Below are elastic constant C44, shear modulus, Debye temperature and lattice parameter a of 11 crystals of space group P4/mmm that contain sulfur. All values were calculated with PBEsol in GPAW 26.7.0.

\begin{tabular}{lrrrr}
\hline
crystal & C44 (GPa) & shear modulus (GPa) & elastic Debye temperature (K) & a (Å) \\
\hline
MgPbS2 & 25 & 37 & 306.09 & 3.98 \\
SrMgS2 & 30 & 39 & 404.70 & 4.01 \\
Ge4Se3S & 33 & 51 & 360.75 & 3.90 \\
TaSF2 & 28 & 48 & 370.89 & 4.05 \\
CdSnS2 & 22 & 31 & 279.10 & 3.93 \\
CaHfSO2 & 37 & 71 & 459.69 & 4.06 \\
CdPtS2 & 20 & 40 & 272.81 & 3.64 \\
BaTiSO2 & 55 & 74 & 495.50 & 4.08 \\
CaMgS2 & 39 & 46 & 502.82 & 3.85 \\
GaCuS2 & 50 & 51 & 411.76 & 3.54 \\
Ge2SeS & 33 & 51 & 376.37 & 3.85 \\
\hline
\end{tabular}

The highest shear modulus belongs to BaTiSO2 (74 GPa), the lowest shear modulus to CdSnS2 (31 GPa). On the whole, shear modulus follows elastic constant C44: the higher the elastic constant C44, the higher the shear modulus, with exceptions. CaMgS2 and Ge4Se3S go against this: CaMgS2 has the higher elastic constant C44 (39 GPa against 33 GPa) but the lower shear modulus (46 GPa against 51 GPa). For the 3 crystals that contain magnesium, mean shear modulus is 41 GPa. For all others it is 52 GPa.